We ran LDA calculations in the unnamed code for 6 point defects in crystals that contain iridium. The table shows the resulting maximum shift of a host atom and outward shift of the neighbours.

```
crystal	crystal structure	defect	max. shift of a host atom (Å)	mean outward shift of neighbours (Å)
TiIrO4	Cmmm	Ir vacancy, cell of 23 atoms	0.3	0.2
YIr2Si2	I4/mmm	Y vacancy, cell of 24 atoms	0.0	0.0
Nb2PtIrMo4	Pm	Mo-on-Nb antisite (site 2 of 2), cell of 32 atoms	0.1	0.0
Mn3Ir	P6_3/mmc	Mn-on-Ir antisite, cell of 24 atoms	0.1	0.0
CeIr2Si2	P4/nmm	Si vacancy (5-fold site), cell of 29 atoms	0.1	0.0
Ba2IrO4	I4/mmm	O vacancy (next to 2 Ir), cell of 34 atoms	0.2	-0.2
```

The table shows no clear link between outward shift of the neighbours and maximum shift of a host atom. The largest maximum shift of a host atom in the table belongs to the Ir vacancy in TiIrO4, at 0.3 Å. The smallest belongs to the Y vacancy in YIr2Si2, at 0.0 Å.